The table below lists density, mean nearest-neighbour distance and band gap for 10 crystals of four elements, calculated with SCAN in VASP.

| crystal | structure | density (g/cm³) | mean nearest-neighbour distance (Å) | band gap (eV) |
|---|---|---|---|---|
| BaGe2PbO6 | P4/mmm | 8.34 | 2.092 | 0.00 |
| Mn2NiAuSb2 | P-62m | 9.10 | 2.648 | 0.00 |
| Ta2Nb3VN6 | P3 | 9.74 | 2.062 | 0.00 |
| CoNiSiGe | Pmm2 | 7.71 | 2.345 | 0.00 |
| HfNbW2C4 | Pmm2 | 12.76 | 2.191 | 0.00 |
| Cs2NaSbCl6 | Fm-3m | 3.36 | 2.881 | 3.35 |
| Sr2Li2Mg2O5 | P-3m1 | 4.13 | 2.197 | 3.59 |
| KLuZr2O6 | Pmm2 | 5.62 | 2.092 | 4.16 |
| LuTa2AlO8 | P2 | 8.53 | 1.926 | 4.18 |
| KAlSiO4 | P6_3 | 2.63 | 1.824 | 5.17 |

- The density is highest for HfNbW2C4, with 12.76 g/cm³, and lowest for KAlSiO4, with 2.63 g/cm³.
- Crystals with a higher density tend to have a smaller band gap, though not in every case.
- For LuTa2AlO8 and Cs2NaSbCl6 the order is different: LuTa2AlO8 has the higher density (8.53 g/cm³ versus 3.36 g/cm³), while its band gap (4.18 eV) is larger than that of Cs2NaSbCl6 (3.35 eV).

Calculations of this kind do not show whether all of these crystals can be made. Some of them exist only on paper.